This table collects calculated density and mean nearest-neighbour distance for 8 crystals that contain copper. The calculations were carried out in UPET 0.3.1 with PET-MAD-S 1.6. Unlike the other columns, the mean atomic mass comes straight from the formula rather than from the calculations.

```
crystal	mean atomic mass (u)	density (g/cm³)	mean nearest-neighbour distance (Å)
ZnCu2 (I4/mmm)	64.2	8.806	2.50
NbCu2BrN2 (P-6m2)	54.7	6.971	2.14
ZnCuAs (half-Heusler)	67.9	6.841	2.52
CaCu2Sn2 (C2/m)	80.9	6.362	2.68
GaInCu2Te4 (I-4)	102.8	5.918	2.62
Y2ZnCu (Heusler)	76.7	5.880	3.04
In2CuPS2 (I-4m2)	64.7	4.747	2.42
MgCuPCl (I-4m2)	38.6	3.513	2.47
```

Of the crystals in the table, Y2ZnCu has the largest mean nearest-neighbour distance (3.04 Å) and NbCu2BrN2 has the smallest mean nearest-neighbour distance (2.14 Å). There is a general tendency for the mean atomic mass to be higher where the mean nearest-neighbour distance is larger. Y2ZnCu goes against this. Its mean nearest-neighbour distance is larger than that of GaInCu2Te4 (3.04 Å against 2.62 Å), yet its mean atomic mass is lower (76.7 u against 102.8 u).